Calculated Fermi velocity and maximum atomic spin moment of crystals of four elements

This page collects calculated Fermi velocity and maximum atomic spin moment for 7 crystals of four elements. The calculations were carried out in the unnamed plane-wave code at the r2SCAN level. The mean atomic mass column is obtained from the formula alone, not from the calculations.

| crystal | structure | mean Fermi velocity (×10⁵ m/s) | max. spin moment of an atom (μB) | mean atomic mass (u) |
|---|---|---|---|---|
| MnCoPtGe | F-43m | 7.7 | 3.9 | 95.4 |
| MnCoIrGe | F-43m | 6.3 | 3.5 | 94.7 |
| InFeAgPd | F-43m | 5.2 | 3.3 | 96.2 |
| MnCoRuSi | F-43m | 1.9 | 3.1 | 60.8 |
| MnCoOsSi | F-43m | 2.0 | 3.0 | 83.0 |
| TiCrCN | R3m | 3.7 | 2.2 | 31.5 |
| CuAgRhRu | F-43m | 3.7 | 2.0 | 93.8 |

When the crystals are compared by mean atomic mass, those with the higher values are mostly found to have a higher Fermi velocity too. MnCoOsSi and TiCrCN go against this. Although the mean atomic mass of MnCoOsSi (83.0 u) is higher than that of TiCrCN (31.5 u), a lower Fermi velocity is obtained for MnCoOsSi: 2.0 ×10⁵ m/s against 3.7 ×10⁵ m/s.

Of all crystals in the table, MnCoRuSi has the lowest Fermi velocity (1.9 ×10⁵ m/s) and MnCoPtGe the highest (7.7 ×10⁵ m/s). The mean atomic mass of MnCoIrGe, 94.7 u, is close to that of CuAgRhRu, 93.8 u. The Fermi velocity, however, is 6.3 ×10⁵ m/s for MnCoIrGe and 3.7 ×10⁵ m/s for CuAgRhRu.